The table lists band gap, formation energy, effective hole mass and lattice parameter a for 6 crystals of space group R3 that contain oxygen, calculated with vdW-DF-cx in SIESTA.

```
crystal    band gap (eV)  formation energy (eV/atom)  hole mass (mₑ)  a (Å)
Li2WSnO6            2.46                     −2.1536           2.829  5.195
LaYScAlO6           4.32                     −3.6256           1.803  5.620
Li2ZrWO6            3.08                     −2.7580           2.224  5.210
Li2HfWO6            3.03                     −2.7845           2.268  5.199
Li2TiWO6            2.82                     −2.6891           1.862  5.097
Sc2GaInO6           3.02                     −2.8818           2.865  5.331
```

Of all entries, LaYScAlO6 has the largest lattice parameter a and Li2TiWO6 the smallest lattice parameter a, at 5.620 Å and 5.097 Å. Crystals with a higher formation energy mostly have a smaller lattice parameter a. The trend does not hold for Li2WSnO6 and Li2TiWO6. Li2WSnO6 has the higher formation energy, −2.1536 eV/atom against −2.6891 eV/atom, but its lattice parameter a is larger, 5.195 Å against 5.097 Å. The series Li2TiWO6 5.097 Å, Li2ZrWO6 5.210 Å, Li2HfWO6 5.199 Å changes one element down a group without a steady change in the lattice parameter a.

Whether all of these crystals can be made does not follow from the calculations. Some are known only on paper.